### Table of density, transverse speed of sound and shear modulus for crystals that contain silicon

We calculated the density, transverse speed of sound and shear modulus of 14 crystals that contain silicon with PBEsol in the unnamed code. The results are collected in the table. Only the chemical formula is needed for the mean atomic mass, so it is not a result of the calculations.

```
crystal                density (g/cm³)  transverse speed of sound (km/s)  mean atomic mass (u)  shear modulus (GPa)
TiTaMo2Si4 (Pmm2)                 7.48                              3.49                  66.6                 91.3
Ti3WSi4 (Pmm2)                    6.30                              3.19                  55.0                 63.9
Pd6SiGe2 (P-62m)                 10.39                              2.29                  90.2                 54.7
Ti3WSi2Ge2 (Pmmm)                 7.40                              2.89                  66.1                 61.8
ZnSiSbAs (I2_12_12_1)             5.00                              2.71                  72.5                 36.7
Si3Sn3N8 (Imm2)                   6.12                              4.53                  39.5                125.3
TaSi2 (Fddd)                      9.14                              3.64                  79.0                121.0
Ti3MoSi4 (Pmm2)                   5.04                              3.97                  44.0                 79.5
SnSiO4 (F-43m)                    2.61                              2.92                  35.1                 22.2
TiTaSi4 (P2/c)                    6.72                              4.38                  56.9                129.0
Ti3MoSi2 (P-3m1)                  5.65                              3.07                  49.3                 53.1
Ti3TaSi2Ge2 (Pmmm)                7.19                              2.80                  65.7                 56.4
TiSi2 (Fddd)                      4.18                              5.37                  34.7                120.3
TiTaSi4 (F222)                    6.72                              4.41                  56.9                130.6
```

TiTaSi4 (F222) shows the highest shear modulus in the table, 130.6 GPa, while SnSiO4 shows the lowest, 22.2 GPa. As a tendency, the transverse speed of sound is higher for the crystals with a higher shear modulus. Pd6SiGe2 does not follow this tendency: its shear modulus is higher than that of SnSiO4 (54.7 GPa compared with 22.2 GPa), yet its transverse speed of sound is lower (2.29 km/s compared with 2.92 km/s). For TaSi2 and TiSi2, the shear modulus is 121.0 GPa and 120.3 GPa, nearly the same, whereas the transverse speed of sound is 3.64 km/s and 5.37 km/s.